For 10 crystals that contain lithium, we report the maximum atomic spin moment and formation energy as obtained from calculations with PBE, run in SIESTA 5.4.2. Unlike the other columns, the mean atomic mass is not calculated in these runs. It is derived from the formula alone.

| crystal | structure | max. spin moment of an atom (μB) | mean atomic mass (u) | formation energy (eV/atom) |
|---|---|---|---|---|
| LiMnAs | P4/nmm | 1.9 | 45.6 | −0.445 |
| Li4Fe3MoP4 | Amm2 | 1.5 | 34.6 | −0.572 |
| LiFeCl4 | Cmmm | 3.9 | 34.1 | −1.208 |
| NaLiFe4O6 | P-3m1 | 3.9 | 29.1 | −1.407 |
| LiScFe2O4 | P4/mmm | 2.7 | 28.4 | −1.901 |
| Li2MgMn3O8 | R-3m | 2.8 | 23.6 | −2.156 |
| LiFeF4 | Cmmm | 4.2 | 23.1 | −2.569 |
| Li8CoS6 | P6_3cm | 2.4 | 20.5 | −1.042 |
| CaLi9Co2 | P6/mmm | 1.3 | 18.4 | 0.268 |
| Li8CoO6 | P6_3cm | 3.0 | 14.0 | −1.716 |

The maximum atomic spin moment ranges from 1.3 μB for CaLi9Co2 up to 4.2 μB for LiFeF4. In general, the maximum atomic spin moment runs against the formation energy: where the formation energy is higher, the maximum atomic spin moment is usually smaller. One departure from this trend is LiFeCl4: its formation energy of −1.208 eV/atom is higher than that of LiScFe2O4 (−1.901 eV/atom), yet its maximum atomic spin moment, 3.9 μB, is larger than the 2.7 μB of LiScFe2O4.